**Table of minimum optical phonon frequency and transverse speed of sound for crystals that contain iron**

Calculated minimum optical phonon frequency and transverse speed of sound for 6 crystals that contain iron. Method: CHGNet 0.3.0. Code: the chgnet package.

| crystal | structure | min. optical phonon at Γ (cm⁻¹) | transverse speed of sound (km/s) |
|---|---|---|---|
| CrFe3O6 | R3 | 147.26 | 3.3 |
| FeSbO4 | I4_1md | 106.67 | 3.2 |
| ZrFe2PbO6 | R3 | 67.82 | 2.2 |
| LuCrFeO4 | R3m | 63.17 | 2.1 |
| Ba2Fe2H2Se2O | I4/mmm | -38.22 | 1.8 |
| Fe3AsO7 | R3m | -69.09 | 2.7 |

CrFe3O6 has the highest transverse speed of sound in the table, 3.3 km/s. Ba2Fe2H2Se2O has the lowest, 1.8 km/s. Crystals with a higher minimum optical phonon frequency mostly have a higher transverse speed of sound too. Not without exceptions. LuCrFeO4 is an exception with respect to Fe3AsO7. Its minimum optical phonon frequency is higher (63.17 cm⁻¹ against -69.09 cm⁻¹), but its transverse speed of sound is lower (2.1 km/s against 2.7 km/s). Negative values in the phonon table are imaginary frequencies. The structure is not stable in this form.